Calculated surface energy and mean nearest-neighbour distance for films that contain silicon

The table lists surface energy and mean nearest-neighbour distance for 7 films that contain silicon. All values were calculated at the PET-OMAD-S level with UPET 0.3.1.

```
crystal	crystal structure	film	surface energy (J/m²)	mean nearest-neighbour distance (Å)
Ga2SiGeO7(010)	Cm	8.1 Å	1.288	1.736
ScNbSi2(010)	Pmc2_1	15.6 Å	1.922	2.517
Si4GeC(11-20)	P3m1	7.2 Å	0.944	2.137
TiSi(100)	Pnma	9.8 Å	2.495	2.451
Mg6SiGe2(001)	Immm	13.5 Å	0.828	2.723
TiSiGe(001)	C2/c	10.8 Å	1.798	2.526
CoIrSi2(100)	P2_1	9.1 Å	2.313	2.299
```

The surface energy ranges from 0.828 J/m² for Mg6SiGe2(001) to 2.495 J/m² for TiSi(100). The table shows no clear link between surface energy and mean nearest-neighbour distance. 4 crystals in the table contain germanium. Their mean surface energy is 1.214 J/m², compared with 2.243 J/m² for the remaining ones.